### Computed defect formation energy and maximum shift of a host atom for selenium vacancies

Each of the 11 selenium vacancies below appears with its defect formation energy and maximum shift of a host atom. The values come from calculations with PET-OMat-S in UPET 0.3.1.

```
crystal,crystal structure,defect,defect formation energy (eV),max. shift of a host atom (Å)
K6MnSe4,P6_3mc,"Se vacancy (7-fold site), cell of 43 atoms",3.760,0.253
Zn4CdSe5,R3m,"Se vacancy (site 4 of 5), cell of 29 atoms",3.560,0.795
ZnSe,R3m,"Se vacancy (site 2 of 4), cell of 31 atoms",3.486,0.898
RuSe2,Pa-3,"Se vacancy, cell of 23 atoms",3.257,0.274
NbW2Se3S3,–,"Se vacancy (next to 3 W), sheet, cell of 26 atoms",3.076,0.096
Cd3HgSe4,R3m,"Se vacancy (site 1 of 4), cell of 31 atoms",2.731,0.792
Ga2Se3,Cc,"Se vacancy (site 1 of 3), cell of 29 atoms",2.334,0.737
Cd3Te2Se,C2,"Se vacancy, cell of 23 atoms",2.008,1.210
Mg3HgSeS3,Pm,"Se vacancy, cell of 31 atoms",1.395,1.042
PtSe2,–,"Se vacancy, sheet, cell of 35 atoms",1.217,0.061
LiGaSe2,R3m,"Se vacancy (next to 1 Ga and 3 Li), cell of 27 atoms",1.145,0.559
```

The maximum shift of a host atom and the defect formation energy show no clear relation in this table. At the top of the range in defect formation energy stands the Se vacancy in K6MnSe4 with 3.760 eV. At the bottom stands the Se vacancy in LiGaSe2 with 1.145 eV.